For 10 films with (100) faces I calculated the ionisation energy, electron affinity and minimum direct gap with rev-vdW-DF2, using VASP. The results are in the table. Structure relaxation was done earlier, with PBEsol.

| crystal | crystal structure | film | ionisation energy (eV) | electron affinity (eV) | minimum direct gap (eV) |
|---|---|---|---|---|---|
| CsCuO(100) | Cmcm | 11.8 Å | 2.46 | 1.912 | 0.55 |
| NaMgAs(100) | P4/nmm | 10.9 Å | 4.38 | 3.660 | 0.79 |
| LiSbTe2(100) | P-42_1m | 14.6 Å | 5.06 | 4.524 | 0.77 |
| In2TeS(100) | Pmn2_1 | 6.3 Å | 5.11 | 4.916 | 0.25 |
| TeSe5(100) | C2 | 10.5 Å | 5.86 | 5.123 | 0.88 |
| LiSiNO(100) | Pca2_1 | 10.4 Å | 6.20 | 2.669 | 3.65 |
| HfTiO4(100) | C2/m | 10.0 Å | 6.24 | 4.245 | 2.16 |
| HfO2(100) | P4_2/nmc | 3.6 Å | 6.32 | 2.498 | 3.87 |
| Sr2TiSnO6(100) | I4/m | 11.2 Å | 6.50 | 3.885 | 2.63 |
| TiO2(100) | P2_1/c | 14.1 Å | 7.82 | 5.584 | 2.24 |

On the whole, the ionisation energy is higher where the minimum direct gap is larger. One pair that does not fit is NaMgAs(100) (minimum direct gap 0.79 eV, ionisation energy 4.38 eV) and In2TeS(100) (minimum direct gap 0.25 eV, ionisation energy 5.11 eV). The minimum direct gap of NaMgAs(100) is larger, and still its ionisation energy is lower. I see the same break in the pattern for LiSiNO(100) compared with TiO2(100). LiSiNO(100) has a larger minimum direct gap, 3.65 eV to 2.24 eV, while its ionisation energy (6.20 eV) is lower than that of TiO2(100) (7.82 eV). I split the table: the 6 crystals that contain oxygen average 2.52 eV in minimum direct gap, the remaining ones 0.67 eV.